This table holds calculated Fermi velocity and density of states near the Fermi level for 10 crystals that contain platinum. The method is PBEsol, and the program is Quantum ESPRESSO. Mean atomic mass comes straight from the formula, not from the calculations.

| crystal | structure | mean Fermi velocity (×10⁵ m/s) | mean atomic mass (u) | DOS within 0.2 eV of the Fermi level (states/eV per atom) |
|---|---|---|---|---|
| FeCo2Pt | Pmm2 | 2.71 | 92 | 0.9 |
| LaPt2Si | R-3m | 6.18 | 139 | 0.5 |
| Al2NiPt | P4/mmm | 7.57 | 77 | 0.4 |
| PtB | P6_3/mmc | 5.68 | 103 | 0.4 |
| CuAgPt2 | Heusler | 3.01 | 140 | 1.0 |
| Cu2Pt | CdI2 type | 8.42 | 107 | 0.3 |
| LiZnPtSn | F-43m | 9.86 | 97 | 0.3 |
| CdPtPb | half-Heusler | 9.56 | 172 | 0.4 |
| NiPtS2 | P-3m1 | 3.45 | 79 | 0.6 |
| PtSn | NiAs type | 9.70 | 157 | 0.4 |

Crystals with a higher density of states near the Fermi level mostly have a lower Fermi velocity. Cu2Pt and PtSn are one counterexample. The density of states near the Fermi level of PtSn (0.4 states/eV per atom) is higher than that of Cu2Pt (0.3 states/eV per atom), but the Fermi velocity of PtSn (9.70 ×10⁵ m/s) is higher than that of Cu2Pt (8.42 ×10⁵ m/s).